The table lists lattice parameter a and minimum optical phonon frequency for 6 crystals of space group P3_221, calculated at the PBEsol level with the unnamed code.

```
crystal	a (Å)	min. optical phonon at Γ (cm⁻¹)
TiO2	5.7054	16.3
SnO2	5.2590	95.6
GeO2	4.9900	114.0
SiO2	4.9497	119.4
HgTe	4.5113	22.0
CO2	4.0230	199.5
```

Where the minimum optical phonon frequency is higher, the lattice parameter a is usually smaller. Counter to this, the lattice parameter a of GeO2 (4.9900 Å) is larger than that of HgTe (4.5113 Å), although GeO2 has the higher minimum optical phonon frequency (114.0 cm⁻¹ against 22.0 cm⁻¹). Extremes of lattice parameter a: TiO2 at 5.7054 Å and CO2 at 4.0230 Å.